Below we give the density and density of states near the Fermi level for 16 crystals that contain copper, as calculated with PBEsol in Quantum ESPRESSO 7.5. The mean atomic mass column reflects the composition only and is not a result of the calculations.

```
crystal             density (g/cm³)  mean atomic mass (u)  DOS within 0.2 eV of the Fermi level (states/eV per atom)
Ti3Ta2CuPt4 (P4mm)             14.9                134.94                                                      0.939
Hf2Cu (I4/mmm)                 12.9                140.18                                                      0.495
Al5CuAu4 (P-6m2)               10.3                 98.63                                                      0.397
Cu2AgSn (F-43m)                 9.5                 88.42                                                      0.223
NiCu3 (P-6m2)                   9.4                 62.33                                                      0.506
Co2NiCu (I4/mmm)                9.4                 60.03                                                      1.169
Cu3Sb (Fm-3m)                   9.0                 78.10                                                      0.329
In4CuAg (I422)                  8.6                105.12                                                      0.386
Zr3Cu2Rh (Cmmm)                 8.2                 83.95                                                      0.879
InCdCuO3 (P3m1)                 7.8                 56.46                                                      0.299
CuSn2 (Cmmm)                    7.7                100.32                                                      0.442
CuWPb2S6 (I4/m)                 7.1                 85.41                                                      0.575
Al6CuPt2 (P-3m1)                6.8                 68.40                                                      0.339
Al2CoCu (Heusler)               6.1                 44.11                                                      0.512
Sr2CuO3 (Immm)                  5.6                 47.80                                                      0.115
CaLiAlCu (F-43m)                3.2                 34.39                                                      0.606
```

The highest density belongs to Ti3Ta2CuPt4 (14.9 g/cm³) and the lowest density to CaLiAlCu (3.2 g/cm³). The mean atomic mass and the density follow a common trend: where the mean atomic mass is higher, the density is usually higher too. CuSn2 and NiCu3 illustrate a departure: the mean atomic mass is 100.32 u for CuSn2 and 62.33 u for NiCu3, but the density of CuSn2 (7.7 g/cm³) is lower than that of NiCu3 (9.4 g/cm³). The volume per atom of CuSn2 is 21.589 Å³, compared with 11.010 Å³ for NiCu3. This larger volume outweighs the heavier atoms of CuSn2 and makes it less dense than NiCu3, as density equals mean atomic mass over volume per atom. Another exception involves Co2NiCu and CuWPb2S6. Here CuWPb2S6 shows the higher mean atomic mass, 85.41 u against 60.03 u, and nevertheless a lower density, 7.1 g/cm³ against 9.4 g/cm³ for Co2NiCu. CuWPb2S6 contains heavier atoms than Co2NiCu yet has the lower density. The reason is the space each atom occupies, 20.063 Å³ for CuWPb2S6 against 10.626 Å³ for Co2NiCu, because density is the mean atomic mass divided by this volume. Averaged over the 4 crystals that contain aluminium, the density is 6.6 g/cm³. The other crystals give a mean of 9.2 g/cm³.